Below are the Fermi velocity and density of states near the Fermi level for 10 crystals of three elements. All values come from WC calculations that I ran in FLEUR. The geometries come from an earlier relaxation with PBE.

```
crystal     structure  mean Fermi velocity (×10⁵ m/s)  DOS within 0.2 eV of the Fermi level (states/eV per atom)
NiPtSi   half-Heusler                           5.494                                                      0.532
TaRe2Mo          P2/m                           5.348                                                      0.792
CuRh2Sn       Heusler                           5.038                                                      0.404
Cd2TeS         P4/mmm                           4.974                                                      0.244
MnGaNi2       Heusler                           4.161                                                      0.696
FeNiPt           P3m1                           3.953                                                      0.894
NbVN2            P3m1                           2.644                                                      0.558
MnFe2Co          Pmmm                           2.617                                                      0.940
CoNi2Pt          P2/m                           2.509                                                      1.351
GaNi2Ru       Heusler                           1.561                                                      1.462
```

In general, a higher density of states near the Fermi level goes with a lower Fermi velocity in this set, with some exceptions. One exception is NiPtSi: its density of states near the Fermi level is higher than that of Cd2TeS (0.532 states/eV per atom against 0.244 states/eV per atom), yet its Fermi velocity is higher (5.494 ×10⁵ m/s against 4.974 ×10⁵ m/s). TaRe2Mo and NbVN2 are a second exception: TaRe2Mo has the higher density of states near the Fermi level (0.792 states/eV per atom against 0.558 states/eV per atom), yet its Fermi velocity of 5.348 ×10⁵ m/s is higher than the 2.644 ×10⁵ m/s of NbVN2.